Calculated density and volume per atom of crystals that contain zinc

For 12 crystals that contain zinc, the density and volume per atom were calculated with PBEsol, using GPAW 26.7.0, and are collected in the table below.

```
crystal,density (g/cm³),volume per atom (Å³)
Hf4ZnSn (C2/m),12.3,20.22
ZnCd3Te4 (Pm-3m),7.3,25.84
Zn2Ge (cubic Laves),7.0,16.08
Zn4SeO3 (P-43m),5.8,13.96
Zn2Cd2SnTe5 (Cc),5.8,32.10
ZnBe (R-3m),5.7,10.92
Zn2SiGeN4 (Pc),5.5,10.83
ZnGeAs2 (Aem2),5.3,22.52
Zn2CdTeS2 (P3m1),5.1,23.67
CaZnO2 (I4_1/amd),4.9,11.71
Mg2Zn3HgS6 (P3m1),4.1,21.30
Mg2ZnGe3S6 (P2/m),4.1,17.90
```

In this table, the density and the volume per atom show no clear relation to each other. To get the density, divide the mean atomic mass by the volume per atom. If the mass is in u and the volume in Å³, the factor 1.6605 converts the result to g/cm³.